The table below lists the formation energy, density and mean nearest-neighbour distance of 13 crystals of three elements, which we calculate with PET-MAD-S 1.6 in UPET.

| crystal | structure | formation energy (eV/atom) | density (g/cm³) | mean nearest-neighbour distance (Å) |
|---|---|---|---|---|
| TiPt3Si4 | Pm | −0.61 | 10.17 | 2.4726 |
| ZrTa3C4 | Pm-3m | −0.80 | 12.26 | 2.2605 |
| Ti2NbAl3 | P-3m1 | −0.34 | 4.60 | 2.6591 |
| CuInS2 | Pmn2_1 | −0.59 | 4.73 | 2.3473 |
| MoGeS4 | Imma | −0.51 | 4.11 | 2.4108 |
| Sc3In2N5 | Immm | −1.30 | 6.12 | 2.2523 |
| Zn2AsI | P3m1 | −0.43 | 5.00 | 2.4755 |
| ScAg2Au | Heusler | −0.28 | 10.52 | 2.8623 |
| LiAuSe | P6_3/mmc | −0.55 | 7.72 | 2.7272 |
| Pb2TeSe | P3m1 | −0.44 | 6.37 | 2.9949 |
| GeSnF4 | C222_1 | −2.30 | 4.28 | 1.9770 |
| Si2GeSn5 | I-42m | 0.11 | 5.06 | 2.6590 |
| AlAgTe2 | I-42d | −0.45 | 5.28 | 2.6743 |

For formation energy, the values run between −2.30 eV/atom for GeSnF4 and 0.11 eV/atom for Si2GeSn5. The table shows a tendency for formation energy and mean nearest-neighbour distance to rise together. One departure is seen for Zn2AsI, whose formation energy of −0.43 eV/atom is higher than the −0.55 eV/atom of LiAuSe, while its mean nearest-neighbour distance of 2.4755 Å is smaller than the 2.7272 Å of LiAuSe.